## Crystals of space group Cmmm that contain tin: shear modulus and mean nearest-neighbour distance

The table below lists the shear modulus and mean nearest-neighbour distance of 11 crystals of space group Cmmm that contain tin, all calculated with PBEsol in the unnamed code.

```
crystal	shear modulus (GPa)	mean nearest-neighbour distance (Å)
SnSiO4	128.75	1.838
SiGeSn2O8	116.60	1.864
VSnO4	105.93	1.941
GeSnO4	105.41	1.929
Co2IrSn3	80.49	2.619
V5Sn	74.37	2.526
CaSnS2	33.12	2.843
SnPb3S4	32.46	2.913
SnPb5Se2S4	30.71	2.931
SnPb3Se4	30.06	3.014
SnPb3Te4	28.24	3.185
```

The largest mean nearest-neighbour distance in the table belongs to SnPb3Te4 (3.185 Å). The smallest mean nearest-neighbour distance belongs to SnSiO4 (1.838 Å). In most cases, the crystals with a higher shear modulus show a smaller mean nearest-neighbour distance. Exceptions exist. For VSnO4, the shear modulus is 105.93 GPa and the mean nearest-neighbour distance 1.941 Å, for GeSnO4 they are 105.41 GPa and 1.929 Å, so the shear modulus of VSnO4 is higher while its mean nearest-neighbour distance is larger. Moving one element down its group gives the series SnPb3S4 2.913 Å, SnPb3Se4 3.014 Å, SnPb3Te4 3.185 Å. The mean nearest-neighbour distance increases at each step.